For 20 crystals of space group P3m1, minimum direct gaps were calculated with PBE, using GPAW. The results are tabulated below. These calculations start from structures relaxed with PBEsol. Mean atomic mass is not a calculated result. It follows from the formula.

<table>
<tr><th>crystal</th><th>minimum direct gap (eV)</th><th>mean atomic mass (u)</th></tr>
<tr><td>Cd3HgTe4</td><td>0.23</td><td>131.03</td></tr>
<tr><td>AuBiO2</td><td>0.90</td><td>109.49</td></tr>
<tr><td>Zn5HgTe4Se2</td><td>0.42</td><td>99.65</td></tr>
<tr><td>InAlSb2</td><td>0.46</td><td>96.33</td></tr>
<tr><td>ZnCd3Se4</td><td>0.67</td><td>89.81</td></tr>
<tr><td>ZnCdHgS3</td><td>0.63</td><td>79.09</td></tr>
<tr><td>MgCd2SeS2</td><td>1.13</td><td>65.37</td></tr>
<tr><td>Zn2CdSeS2</td><td>0.75</td><td>64.38</td></tr>
<tr><td>Al2GaIn3P6</td><td>0.90</td><td>54.50</td></tr>
<tr><td>Al3Ga3As4P2</td><td>1.11</td><td>54.31</td></tr>
<tr><td>Mg4TeSe2S</td><td>1.68</td><td>51.85</td></tr>
<tr><td>AlGa7P8</td><td>1.48</td><td>47.68</td></tr>
<tr><td>AlBSbP</td><td>1.30</td><td>47.63</td></tr>
<tr><td>LuYSc2O6</td><td>3.95</td><td>44.98</td></tr>
<tr><td>MgZn3S4</td><td>2.35</td><td>43.59</td></tr>
<tr><td>Si3Ge</td><td>0.76</td><td>39.22</td></tr>
<tr><td>Al2GaP3</td><td>2.15</td><td>36.10</td></tr>
<tr><td>GaB2PN2</td><td>0.74</td><td>25.06</td></tr>
<tr><td>Al7GaN8</td><td>3.61</td><td>23.17</td></tr>
<tr><td>Al7BN8</td><td>4.07</td><td>19.48</td></tr>
</table>

At the top of the minimum direct gap range is Al7BN8 with 4.07 eV. At the bottom is Cd3HgTe4 with 0.23 eV. A higher mean atomic mass generally goes with a smaller minimum direct gap, though not in every case.

Mg4TeSe2S and GaB2PN2 go against this tendency. Mg4TeSe2S has the higher mean atomic mass (51.85 u against 25.06 u), yet its minimum direct gap is larger: 1.68 eV against 0.74 eV. Averaged over the 3 crystals that contain nitrogen, minimum direct gap is 2.81 eV. Over the remaining crystals it is 1.23 eV.